Elastic constant C12 and estimated Vickers hardness of crystals of space group R3m

The table listed the elastic constant C12 and estimated Vickers hardness of 11 crystals of space group R3m, calculated with SevenNet-0+D3(BJ) in SevenNet.

| crystal | C12 (GPa) | estimated Vickers hardness (GPa) |
|---|---|---|
| AlGaIn2Sb4 | 36.3 | 2 |
| AlGa2InSbAs3 | 39.4 | 3 |
| Al4GaSb2P3 | 49.5 | 3 |
| Al2Ga2SbAs3 | 43.9 | 3 |
| AlGa4P5 | 62.3 | 4 |
| AlIn4P5 | 49.7 | 4 |
| AlGa4As5 | 48.3 | 4 |
| Al2AsP | 64.1 | 5 |
| AlGa4N5 | 132.4 | 14 |
| Si6SnC7 | 124.3 | 16 |
| Si6GeC7 | 157.5 | 18 |

Of the crystals listed, Si6GeC7 had the highest elastic constant C12, 157.5 GPa, and AlGaIn2Sb4 had the lowest elastic constant C12, 36.3 GPa. Crystals with a higher elastic constant C12 tended to have a higher estimated Vickers hardness as well.

The tendency did not hold for Al4GaSb2P3 and AlGa4As5. With a higher elastic constant C12 (49.5 GPa against 48.3 GPa), Al4GaSb2P3 nevertheless had the lower estimated Vickers hardness of the two (3 GPa against 4 GPa). Averaged over the 4 crystals that contain antimony, the elastic constant C12 was 42.3 GPa, and over the rest 91.2 GPa.